# Crystals that contain hydrogen and their volume per atom, band gap and density

Here we compare 10 crystals that contain hydrogen. For each, the table gives the volume per atom, band gap and density. These were calculated with AM05, using SIESTA.

\begin{tabular}{lrrr}
\hline
crystal & volume per atom (Å³) & band gap (eV) & density (g/cm³) \\
\hline
CuH (rock salt) & 6.954 & 0.00 & 7.707 \\
VSnH (P-6m2) & 12.430 & 0.00 & 7.600 \\
VGeH (P-6m2) & 10.313 & 0.00 & 6.686 \\
ZrTiH2 (Pmmm) & 11.228 & 0.00 & 5.217 \\
YH3 (Fm-3m) & 8.329 & 0.00 & 4.582 \\
RbZn2BH2O3 (R32) & 14.825 & 4.43 & 3.448 \\
CsRbP2H4O8 (Pm) & 14.039 & 5.33 & 3.048 \\
AlGa3H12 (R-3m) & 12.459 & 0.48 & 2.068 \\
KH (rock salt) & 23.112 & 3.33 & 1.441 \\
LiH (rock salt) & 8.133 & 2.79 & 0.811 \\
\hline
\end{tabular}

Crystals with a larger volume per atom mostly have a larger band gap as well. This is a tendency, not a strict rule. An exception appears with VSnH and LiH. Of the two, VSnH has the larger volume per atom: 12.430 Å³ versus 8.133 Å³. Its band gap, however, is smaller: 0.00 eV versus 2.79 eV. KH has the largest volume per atom here, 23.112 Å³. CuH has the smallest, 6.954 Å³. Measured band gaps are usually larger than those from AM05.